## The distance to the site's neighbours and change in volume per atom of point defects in crystals that contain tin

This table lists the distance to the site's neighbours and change in volume per atom of 8 point defects in crystals that contain tin. All values were calculated with PBE in CP2K 2026.2.

```
crystal    crystal structure                      defect  mean distance to neighbours (Å)  change in volume (%)
SnC              zinc blende                       25% N                            2.249                   1.9
Si3Ge4Sn                  Cm                     6.25% C                            2.117                  -4.0
Si2Ge3Sn5                 Cm                    11.1% Al                            2.605                   0.0
SnAs               rock salt                    12.5% Sb                            3.003                   2.7
Cd4SiSnO8              F-43m                    12.5% Al                            2.010                  -3.1
SiGeSn2                 Pmm2                    6.25% As                            2.663                  -0.7
Si2Ge5Sn                P3m1  Bi-doped, cell of 32 atoms                            2.721                   1.2
Si7Sn5                    Cm                    14.3% As                            2.733                   2.0
```

A rough rule holds in this set. A larger distance to the site's neighbours tends to come with a larger change in volume per atom. Treat it as a tendency only. The trend does not hold for every pair. Compare SiGeSn2 with 6.25% As with SnC with 25% N. The distance to the site's neighbours of SiGeSn2 with 6.25% As is 2.663 Å, that of SnC with 25% N is 2.249 Å. But the change in volume per atom of SiGeSn2 with 6.25% As is smaller, at -0.7 % against 1.9 %. In this set, SnAs with 12.5% Sb has the largest distance to the site's neighbours: 3.003 Å. Cd4SiSnO8 with 12.5% Al lies at the other end, with 2.010 Å.